### Formation energy, density and volume per atom of crystals of space group P3m1 that contain sulfur

We calculate the formation energy, density and volume per atom of 11 crystals of space group P3m1 that contain sulfur with PBEsol in VASP and collect the values in the table below.

```
crystal       formation energy (eV/atom)  density (g/cm³)  volume per atom (Å³)
NaLiS2                           -0.8846              2.0                  19.1
GaCuSO                           -0.7499              5.1                  14.8
Zn6HgPbS8                        -0.6354              5.1                  21.3
ZnBeHgS3                         -0.5963              5.3                  19.3
ZnCuS2                           -0.4732              4.4                  18.0
Zn2Hg2SeS3                       -0.4394              6.4                  23.1
Zn2Hg2TeSe2S                     -0.3508              6.8                  26.0
Mn2CuSe2S                        -0.2950              6.1                  16.5
CdHg3Se2S2                       -0.2719              7.2                  27.1
InAuS2                           -0.2314              6.4                  24.3
Hg4TeSeS2                        -0.1414              7.8                  28.6
```

Hg4TeSeS2 has the largest volume per atom in the table, 28.6 Å³, and GaCuSO the smallest, 14.8 Å³. A larger volume per atom tends to go with a higher density. NaLiS2 breaks the pattern relative to GaCuSO. Its volume per atom is larger (19.1 Å³ against 14.8 Å³), and still its density is lower (2.0 g/cm³ against 5.1 g/cm³). A further counterexample comes from Zn6HgPbS8 and Mn2CuSe2S. The volume per atom of Zn6HgPbS8 (21.3 Å³) exceeds that of Mn2CuSe2S (16.5 Å³), yet Zn6HgPbS8 has a density of 5.1 g/cm³, which is lower than the 6.1 g/cm³ of Mn2CuSe2S. Mean atomic mass divided by volume per atom gives the density. If the mass is in u and the volume in Å³, the result times 1.6605 is the density in g/cm³. The 3 crystals that contain copper have a mean volume per atom of 16.4 Å³, the others one of 23.6 Å³. The volume per atom barely separates NaLiS2 (19.1 Å³) from ZnBeHgS3 (19.3 Å³), while the density does: 2.0 g/cm³ against 5.3 g/cm³.